## Calculated net spin moment per atom and product of resistivity and mean free path of crystals with the half-Heusler structure

For 11 crystals with the half-Heusler structure, the net spin moment per atom and product of resistivity and mean free path have been calculated with PBEsol, using VASP 6.6.1. The results are collected in the table below.

```
crystal,net moment per atom (μB),resistivity × mean free path (×10⁻¹⁶ Ω m²)
MgMnBi,1.24,17.29
VNiSi,0.29,9.94
MnNiSb,1.33,15.44
TiFeSb,0.32,13.13
HfCoSi,0.26,11.14
AlCoCu,0.00,10.74
NiMoSi,0.44,10.44
MnPtSb,1.34,17.85
MnPdSb,1.34,16.43
CoNiSi,0.38,9.53
AlCoRu,0.70,23.36
```

In general, the larger the product of resistivity and mean free path, the larger the net spin moment per atom, with some exceptions. One departure from the trend concerns HfCoSi and CoNiSi. With a product of resistivity and mean free path of 11.14 ×10⁻¹⁶ Ω m², HfCoSi lies above CoNiSi at 9.53 ×10⁻¹⁶ Ω m², but its net spin moment per atom, 0.26 μB, is smaller than that of CoNiSi, 0.38 μB.

Averaged over the 4 crystals that contain silicon, the product of resistivity and mean free path is 10.26 ×10⁻¹⁶ Ω m². For the remaining crystals the mean is 16.32 ×10⁻¹⁶ Ω m². The largest product of resistivity and mean free path in the table belongs to AlCoRu (23.36 ×10⁻¹⁶ Ω m²), the smallest to CoNiSi (9.53 ×10⁻¹⁶ Ω m²). Along MnNiSb 15.44 ×10⁻¹⁶ Ω m², MnPdSb 16.43 ×10⁻¹⁶ Ω m², MnPtSb 17.85 ×10⁻¹⁶ Ω m², where a single element descends its group, each step brings an increase in the product of resistivity and mean free path.